### Calculated values of band gaps: crystals that contain lutetium

Listed here are 8 crystals that contain lutetium together with their band gaps, as calculated in Elk 10.4.9 at the AM05 level. These calculations start from structures that had already been relaxed with PBEsol. No calculation is needed for the mean atomic mass, which is determined by the formula.

| crystal | structure | band gap (eV) | mean atomic mass (u) |
|---|---|---|---|
| LuZn | CsCl type | 0.00 | 120.2 |
| LuPd3 | Cu3Au type | 0.00 | 123.6 |
| LuF3 | ReO3 type | 6.54 | 58.0 |
| LuMn4Al8 | I4/mmm | 0.00 | 47.0 |
| LaLuO3 | P3m1 | 4.09 | 72.4 |
| LiLuF4 | I4_1/a | 7.56 | 43.0 |
| LuAu2 | I4/mmm | 0.00 | 189.6 |
| LiLuF4 | P2/c | 7.13 | 43.0 |

Splitting the table, the 3 crystals that contain fluorine give a mean band gap of 7.08 eV, while the others give 0.82 eV. The band gap and the mean atomic mass tend to move in opposite directions across the table. The tendency does not hold for LaLuO3 and LuMn4Al8. Although LaLuO3 has a higher mean atomic mass (72.4 u, against 47.0 u for LuMn4Al8), its band gap of 4.09 eV is larger than the 0.00 eV of LuMn4Al8.